Calculated elastic constant C11, elastic constant C12, net spin moment per atom and density of crystals of three elements

For 7 crystals of three elements, the elastic constant C11, elastic constant C12, net spin moment per atom and density were calculated with PBEsol, using VASP. The results are given in the following table.

| crystal | C11 (GPa) | C12 (GPa) | net moment per atom (μB) | density (g/cm³) |
|---|---|---|---|---|
| MnAg2Sn (Heusler) | 90 | 100.09 | 1.03 | 9.149 |
| MnInBr3 (R3m) | 47 | 20.99 | 1.00 | 4.703 |
| ZrCo2Sn (Heusler) | 262 | 128.94 | 0.50 | 9.126 |
| NiMoSi (half-Heusler) | 255 | 167.65 | 0.44 | 7.141 |
| CrMoC2 (P4/mmm) | 525 | 245.53 | 0.42 | 7.561 |
| MgCu3O4 (P4/mmm) | 275 | 125.36 | 0.10 | 6.303 |
| TiNbCo6 (P-6m2) | 410 | 181.32 | 0.00 | 9.117 |

The elastic constant C11 was highest for CrMoC2, at 525 GPa, and lowest for MnInBr3, at 47 GPa. The elastic constant C12 and the elastic constant C11 tended to rise together: where the elastic constant C12 was higher, the elastic constant C11 was usually higher as well. This did not hold for NiMoSi and MgCu3O4. The elastic constant C12 of NiMoSi, 167.65 GPa, exceeded that of MgCu3O4, 125.36 GPa, but the elastic constant C11 of NiMoSi was lower, at 255 GPa against 275 GPa.